I ran PBE calculations in Quantum ESPRESSO for 9 crystals that contain lutetium. The table gives the resulting effective electron mass and band gap for each of them.

```
crystal,structure,electron mass (mₑ),band gap (eV)
LuAlN2,I4_1/amd,0.33,1.4
Lu4AlGa3O12,R3,0.35,3.3
Lu3GaO6,R3,0.39,4.0
LaLuAl2O6,P-3m1,0.39,3.4
LuScAl2O6,P-3m1,0.42,4.0
LuScAlGaO6,Cm,0.42,3.5
LuYO3,R-3c,0.47,3.7
CsLuS2O8,C2/m,0.56,5.6
LuScTa2O8,P2,1.86,4.2
```

As a rule, where the effective electron mass is larger, the band gap is larger too. Compare LuScAlGaO6 with Lu3GaO6: with effective electron mass values of 0.42 mₑ and 0.39 mₑ, the effective electron mass of LuScAlGaO6 is larger. Its band gap, however, is smaller, at 3.5 eV against 4.0 eV. If I take only the 3 crystals that contain scandium, the mean effective electron mass is 0.90 mₑ. Without them it is 0.42 mₑ.

As is usual for PBE, the calculated band gaps tend to be smaller than the measured ones. Calculations of this kind do not tell us whether all of these crystals can be made, and some of them exist only on paper.